### Substitution energy, density of states near the Fermi level and distance to the site's neighbours for point defects in crystals that contain selenium

Each row is one of 11 point defects in crystals that contain selenium. The columns hold substitution energy, density of states near the Fermi level and distance to the site's neighbours. The values come from rVV10 calculations run in the unnamed code.

| crystal | crystal structure | defect | substitution energy (eV) | DOS within 0.4 eV of the Fermi level (states/eV per atom) | mean distance to neighbours (Å) |
|---|---|---|---|---|---|
| PdSe2 | Pa-3 | Br-doped, cell of 24 atoms | -0.043 | 0.59 | 2.81 |
| TaSe2 | R3m | Cl-doped, cell of 24 atoms | -0.925 | 0.48 | 2.65 |
| Bi3Se4 | R-3m | Br-doped, cell of 28 atoms | -0.003 | 0.46 | 3.23 |
| TaMo4Se10 | P1 | V-doped, cell of 30 atoms | -0.062 | 0.39 | 2.53 |
| Sn2TeSeS2 | Cm | As-doped, cell of 24 atoms | 0.949 | 0.36 | 2.78 |
| TiSe2 | CdI2 type | Mg-doped, cell of 27 atoms | 1.676 | 0.32 | 2.69 |
| NbSnSeS3 | Cm | Sb-doped, cell of 36 atoms | 0.932 | 0.28 | 2.50 |
| AuSe | C2/m | P-doped, cell of 24 atoms | 0.661 | 0.27 | 2.41 |
| PtSe2 | CdI2 type | B-doped, cell of 27 atoms | 2.644 | 0.26 | 2.40 |
| NbW3Se8 | P-6m2 | S-doped, cell of 36 atoms | -0.602 | 0.26 | 2.45 |
| Nb2PdSe2S4 | C2/m | Au-doped, cell of 45 atoms | 1.002 | 0.22 | 2.48 |

Where the density of states near the Fermi level is higher, the distance to the site's neighbours is usually larger too. Cl-doped TaSe2 and As-doped Sn2TeSeS2 are one exception to this. The density of states near the Fermi level of Cl-doped TaSe2 is higher (0.48 states/eV per atom against 0.36 states/eV per atom). Its distance to the site's neighbours is smaller (2.65 Å against 2.78 Å). A further case runs against the tendency. For V-doped TaMo4Se10, the density of states near the Fermi level is 0.39 states/eV per atom, and for Mg-doped TiSe2 it is 0.32 states/eV per atom. The distance to the site's neighbours of V-doped TaMo4Se10 is smaller, at 2.53 Å compared to 2.69 Å for Mg-doped TiSe2. The density of states near the Fermi level ranges from 0.22 states/eV per atom for Au-doped Nb2PdSe2S4 to 0.59 states/eV per atom for Br-doped PdSe2.